## Crystals of three elements: calculated density and volume per atom

Listed below are 12 crystals of three elements with their density and volume per atom, all calculated with PET-OMat-S in UPET.

| crystal | density (g/cm³) | volume per atom (Å³) |
|---|---|---|
| ZnCu2O4 (I4_1/a) | 6.033 | 10.1 |
| Zr2V3N5 (R-3m) | 6.664 | 10.1 |
| TiGeO4 (P-42_1m) | 4.984 | 10.2 |
| Ta2Mo2C3 (R3m) | 11.755 | 11.9 |
| Co2SiGe (Pmc2_1) | 7.251 | 12.5 |
| FeIrP (Amm2) | 12.043 | 12.8 |
| NiPdSi4 (P4/mmm) | 5.189 | 14.8 |
| LiAlS2 (R-3m) | 2.541 | 16.0 |
| ZrWSi2 (Pmmm) | 8.455 | 16.3 |
| Ba2PdO3 (Immm) | 6.551 | 18.1 |
| In4CuAu (P4/mmm) | 8.570 | 23.2 |
| GaInTe2 (I222) | 5.837 | 31.3 |

Here, density and volume per atom show no consistent connection. Mean atomic mass over volume per atom gives the density. For mass in u and volume in Å³, a factor of 1.6605 converts the result to g/cm³.